# Computed Poisson's ratio and shear modulus for crystals that contain silicon

The table lists Poisson's ratio and shear modulus for 17 crystals that contain silicon. We compute all values with PET-MAD-S 1.6 in UPET.

```
crystal     structure  Poisson's ratio  shear modulus (GPa)
W2Si3Ge            Cm             0.17                  163
NbW2Si5Ge        I4mm             0.17                  158
TaWSiC           P3m1             0.25                  143
Zr5SiN6          C2/m             0.24                  133
ZrTi2TaSi8       Amm2             0.22                   95
TiNbSi4          Amm2             0.23                   94
Zr3Hf5Si8          Pm             0.23                   90
Ta2SiC           Pmm2             0.32                   83
LaZr3Si4           Pm             0.23                   70
Mg8Si3Ge        Pm-3m             0.18                   49
Si6GeSn            Cm             0.25                   47
Si3Ge7             Cm             0.25                   43
Si4GeSn5          R3m             0.29                   26
AgSi4            Fmmm             0.37                   26
LaSiGe          I-4m2             0.35                   22
Si7Pb9             Cm             0.31                   20
ZnSiBi2          P3m1             0.31                   19
```

- The table shows the Poisson's ratio mostly running against the shear modulus: higher shear modulus, lower Poisson's ratio.
- Not every pair follows the pattern. For TaWSiC and Mg8Si3Ge, the shear moduli are 143 GPa and 49 GPa, so TaWSiC has the higher shear modulus, yet the Poisson's ratios are 0.25 and 0.18, and the Poisson's ratio of TaWSiC is the higher one.
- Mean Poisson's ratio: 0.20 for the 3 crystals that contain tungsten, 0.27 for all others.

The calculations say nothing about whether all these crystals can be made. Some exist only on paper.